Using UPET 0.3.1 with PET-MAD-S 1.6, we obtained the shear modulus and Debye temperature of 14 crystals of space group Pm, listed in the table below.

| crystal | shear modulus (GPa) | elastic Debye temperature (K) |
|---|---|---|
| SiGe4Sn2Pb | 29.0 | 247 |
| TiW3Ge8 | 102.3 | 413 |
| Al3Ga2In5Sb6As4 | 25.9 | 241 |
| ZrHfTi2Si2Ge2 | 79.7 | 434 |
| InCuAgSn | 12.1 | 150 |
| Ti2Ta2Si3Ge | 74.9 | 402 |
| Al5Ga2InSb2As6 | 34.6 | 314 |
| Si11Sn5 | 37.8 | 358 |
| BaCa7Pb16 | 9.0 | 111 |
| Al2In2Sb2AsP | 26.9 | 262 |
| CuAg3Sb4S8 | 12.6 | 185 |
| TiNb2MoS8 | 64.0 | 476 |
| Hf2Ti3Mo3N8 | 117.9 | 552 |
| AlIn5As4P2 | 28.7 | 266 |

At the top of the Debye temperature range stands Hf2Ti3Mo3N8 with 552 K. At the bottom stands BaCa7Pb16 with 111 K. The table shows a tendency for the Debye temperature to rise along with the shear modulus. An exception appears between TiW3Ge8 (shear modulus 102.3 GPa, Debye temperature 413 K) and TiNb2MoS8 (shear modulus 64.0 GPa, Debye temperature 476 K). The shear modulus is higher for TiW3Ge8, but its Debye temperature is lower. Crystals that contain titanium (5 in the table) reach a mean Debye temperature of 455 K, compared with 237 K for the rest.